## Computed lattice parameter a and density of crystals with the rock-salt structure

Here are 10 crystals with the rock-salt structure with their lattice parameter a and density. None of these numbers were measured. They come from BLYP+D3(BJ) calculations run in the unnamed code. The mean atomic mass is bookkeeping. It follows from the formula of each crystal.

<table>
<tr><th>crystal</th><th>a (Å)</th><th>density (g/cm³)</th><th>mean atomic mass (u)</th></tr>
<tr><td>TiC</td><td>4.28</td><td>5.06</td><td>29.9</td></tr>
<tr><td>HfC</td><td>4.62</td><td>12.79</td><td>95.3</td></tr>
<tr><td>ZrC</td><td>4.68</td><td>6.71</td><td>51.6</td></tr>
<tr><td>MnSe</td><td>5.24</td><td>6.17</td><td>67.0</td></tr>
<tr><td>ScAs</td><td>5.39</td><td>5.09</td><td>59.9</td></tr>
<tr><td>NaCl</td><td>5.50</td><td>2.33</td><td>29.2</td></tr>
<tr><td>SnAs</td><td>5.76</td><td>6.72</td><td>96.8</td></tr>
<tr><td>YSb</td><td>6.12</td><td>6.12</td><td>105.3</td></tr>
<tr><td>InTe</td><td>6.23</td><td>6.66</td><td>121.2</td></tr>
<tr><td>SnTe</td><td>6.35</td><td>6.39</td><td>123.2</td></tr>
</table>

At the top for lattice parameter a stands SnTe, with 6.35 Å. At the bottom stands TiC, with 4.28 Å. Sort the crystals by lattice parameter a, and the mean atomic mass mostly climbs along with it.

NaCl and HfC go against the trend. The lattice parameter a is 5.50 Å for NaCl and 4.62 Å for HfC. But the mean atomic mass is 29.2 u for NaCl and 95.3 u for HfC, so it is lower for NaCl. Going down a group gives no clear trend in the lattice parameter a here: TiC 4.28 Å, ZrC 4.68 Å, HfC 4.62 Å.